For 10 single layers we have calculated the ionisation energy and minimum direct gap with LDA, using PySCF, and the results are collected in the following table. The structures used here are not relaxed with the present method but had been relaxed earlier with rev-vdW-DF2.

| crystal | ionisation energy (eV) | minimum direct gap (eV) |
|---|---|---|
| Sb4Te3Se3 | 5.07 | 0.863 |
| Sn2SeS | 4.82 | 1.143 |
| WSe2 | 5.13 | 1.648 |
| MoS2 | 6.19 | 1.770 |
| GeC | 4.78 | 1.957 |
| PtSn3Se8 | 6.05 | 0.933 |
| BP | 5.46 | 0.856 |
| SnO | 5.67 | 3.178 |
| Ge2Sb2S5 | 5.60 | 0.719 |
| WS2 | 5.91 | 1.951 |

One looks in vain here for a clear link between the minimum direct gap and the ionisation energy. Of all the crystals in the table, SnO has the largest minimum direct gap, 3.178 eV, and Ge2Sb2S5 the smallest, 0.719 eV.